This table lists 7 films that contain indium together with their band gap, electron affinity and ionisation energy, each computed with r2SCAN+D3(BJ) as implemented in the unnamed code. Structural relaxation was carried out beforehand at the PBEsol level.

```
crystal,crystal structure,film,band gap (eV),electron affinity (eV),ionisation energy (eV)
Ga2In3As2P3(11-20),R3m,8.2 Å,1.457,3.9,5.344
AlIn4As3P2(100),I-4m2,8.4 Å,1.426,3.9,5.314
AlGa2In3As3P3(010),Cm,18.3 Å,1.099,4.0,5.086
AlGaIn2As3P(010),Cm,10.3 Å,1.168,4.2,5.340
GaInN2(010),Cm,6.7 Å,1.190,4.5,5.665
AlIn2Sb2As(100),Imm2,6.6 Å,0.343,4.6,4.921
Ga3In2As5(11-20),R3m,6.2 Å,0.545,4.6,5.179
```

The band gap and the electron affinity broadly move in opposite directions: where the former is larger, the latter is usually smaller. One exception is GaInN2(010) relative to AlGa2In3As3P3(010). The band gap is 1.190 eV for GaInN2(010) and 1.099 eV for AlGa2In3As3P3(010), but the electron affinity of GaInN2(010), 4.5 eV, is larger than the 4.0 eV of AlGa2In3As3P3(010). The band gap is largest for Ga2In3As2P3(11-20), at 1.457 eV, and smallest for AlIn2Sb2As(100), at 0.343 eV.